Calculated values of surface energy, work function and density of states near the Fermi level are given for 12 films with (100) faces. All calculations were carried out in Quantum ESPRESSO at the PBE level.

```
crystal          crystal structure    film  surface energy (J/m²)  work function (eV)  DOS within 0.2 eV of the Fermi level (states/eV per atom)
BaYAs(100)                  I4/mmm   8.9 Å                    0.1                2.13                                                        1.1
La2CdCu2(100)                 Cmmm   8.7 Å                    1.0                3.17                                                        1.0
LaAl3Au(100)                  I4mm   4.4 Å                    1.2                4.12                                                        0.6
FePd3(100)                    Pmmn   4.4 Å                    1.4                4.97                                                        1.0
AlCoAg(100)                   I4mm   5.8 Å                    1.6                4.20                                                        1.2
ZrHfSi2(100)                P2_1/m  10.6 Å                    1.8                3.60                                                        0.5
NiCu2(100)                    C2/m  15.2 Å                    2.0                4.42                                                        0.9
Ta4WC5(100)                   I4/m   7.1 Å                    2.0                3.83                                                        0.3
Zr2Ti2NbN5(100)               C2/m  18.2 Å                    2.5                4.11                                                        0.4
Ti4CN(100)                    Cmmm   7.1 Å                    2.6                3.64                                                        1.0
TiW2(100)                     Fmmm   7.9 Å                    3.0                4.00                                                        1.0
NbW(100)                      Cmmm  11.3 Å                    3.3                3.88                                                        1.2
```

From these values, no systematic dependence of the surface energy on the work function can be identified. Among the listed crystals, the work function of FePd3(100) is largest and that of BaYAs(100) is smallest, with 4.97 eV and 2.13 eV respectively.